Crystals of space group P3m1 that contain bromine: density, lattice parameter c and mean nearest-neighbour distance

Here we collect the density, lattice parameter c and mean nearest-neighbour distance of 6 crystals of space group P3m1 that contain bromine. Every value was calculated with MACE-MPA-0, using MACE.

```
crystal   density (g/cm³)  c (Å)  mean nearest-neighbour distance (Å)
Hg2SbBr              7.75   7.63                               2.8989
Cd2AsBr              5.61   7.21                               2.7573
Hg2BiBr              8.51   7.86                               2.9150
Co2BrN               6.45   6.11                               1.9499
LiCrAsBr             4.49   6.54                               2.6158
Hg2PBr               7.80   7.31                               2.7429
```

A larger mean nearest-neighbour distance mostly goes with a larger lattice parameter c here, although the trend is not strict. Not every crystal fits, though. Cd2AsBr has a larger mean nearest-neighbour distance than Hg2PBr (2.7573 Å against 2.7429 Å), yet a smaller lattice parameter c (7.21 Å against 7.31 Å). No crystal here goes above the mean nearest-neighbour distance of Hg2BiBr, which is 2.9150 Å, or below that of Co2BrN, which is 1.9499 Å.